## Crystals that contain silicon: effective hole mass, band gap and effective electron mass

Calculated values of effective hole mass, band gap and effective electron mass follow for 12 crystals that contain silicon. Method: r2SCAN+D3(BJ). Program: GPAW. The calculations do not give the mean atomic mass. The formula fixes it.

| crystal | hole mass (mₑ) | band gap (eV) | mean atomic mass (u) | electron mass (mₑ) |
|---|---|---|---|---|
| Si3N4 (P6_3/m) | 1.0 | 5.03 | 20.0 | 0.50 |
| SiSn3Se4S4 (P-3m1) | 0.5 | 0.68 | 69.0 | 0.48 |
| Mg2Si (antifluorite) | 0.3 | 0.43 | 25.6 | 0.25 |
| Si2H2O3 (R-3) | 5.6 | 6.95 | 15.2 | 1.29 |
| Si3GeS8 (I-42m) | 0.9 | 1.60 | 34.4 | 0.59 |
| SiP2 (Pbam) | 0.7 | 1.33 | 30.0 | 0.32 |
| SiBr4 (P2_1/c) | 2.5 | 4.66 | 69.5 | 0.73 |
| SiS2 (P4_2/nmc) | 1.0 | 1.93 | 30.7 | 0.39 |
| SiSbTe3 (R-3) | 0.7 | 0.73 | 106.5 | 0.14 |
| SiSnSe3S (P3m1) | 0.5 | 0.68 | 69.3 | 0.36 |
| SiBiTe3 (P-31m) | 0.6 | 0.94 | 124.0 | 0.25 |
| CuSiH12N2O6 (P-1) | 1.9 | 1.56 | 10.4 | 3.62 |

Si2H2O3 has the largest effective hole mass in the table, at 5.6 mₑ. Mg2Si has the smallest, at 0.3 mₑ. Sorting by effective hole mass roughly sorts by band gap too. A larger effective hole mass mostly means a larger band gap. The trend fails for CuSiH12N2O6 and Si3N4. Of the two, CuSiH12N2O6 has the larger effective hole mass, at 1.9 mₑ against 1.0 mₑ. Yet its band gap of 1.56 eV is smaller than the 5.03 eV of Si3N4.